The table below collects the mean nearest-neighbour distance and surface energy for 13 films with (11-20) faces, computed with PET-OMAD-S in UPET.

```
crystal            crystal structure    film  mean nearest-neighbour distance (Å)  surface energy (J/m²)
MoSiC2(11-20)                 P6_3mc   7.8 Å                                 1.88                  1.970
CdGeN2(11-20)                   P3m1   8.2 Å                                 1.91                  0.668
Si3C(11-20)                     P3m1  10.1 Å                                 2.00                  0.708
HfTiN2(11-20)                  P-6m2   6.1 Å                                 2.03                  2.583
Hf2Ti2C3N(11-20)                R-3m   6.3 Å                                 2.04                  3.324
Ni2Ge(11-20)                P6_3/mmc   4.0 Å                                 2.41                  1.465
PdS(11-20)                 NiAs type   9.0 Å                                 2.41                  0.594
Cd2TeS(11-20)                   P3m1   4.3 Å                                 2.53                  0.213
Hg2SeS(11-20)                   P3m1  10.6 Å                                 2.54                  0.173
ZnSnTeSe(11-20)                  R3m   4.1 Å                                 2.55                  0.122
Ga2InBiSb2(11-20)               P3m1   6.7 Å                                 2.69                  0.423
GaInBi2(11-20)                  P3m1   4.7 Å                                 2.74                  0.289
CdPbTe2(11-20)                  R-3m   6.6 Å                                 2.92                  0.435
```

Of all the crystals here, Hf2Ti2C3N(11-20) gives the highest surface energy, 3.324 J/m², and ZnSnTeSe(11-20) the lowest surface energy, 0.122 J/m². Most of the time, the crystal with the higher surface energy is the one with the smaller mean nearest-neighbour distance. One exception is CdPbTe2(11-20) against Hg2SeS(11-20): CdPbTe2(11-20) has the higher surface energy (0.435 J/m² against 0.173 J/m²), yet its mean nearest-neighbour distance is larger, 2.92 Å against 2.54 Å. If we take just the 3 crystals that contain nitrogen, their surface energy averages 2.192 J/m², against 0.639 J/m² for the other crystals.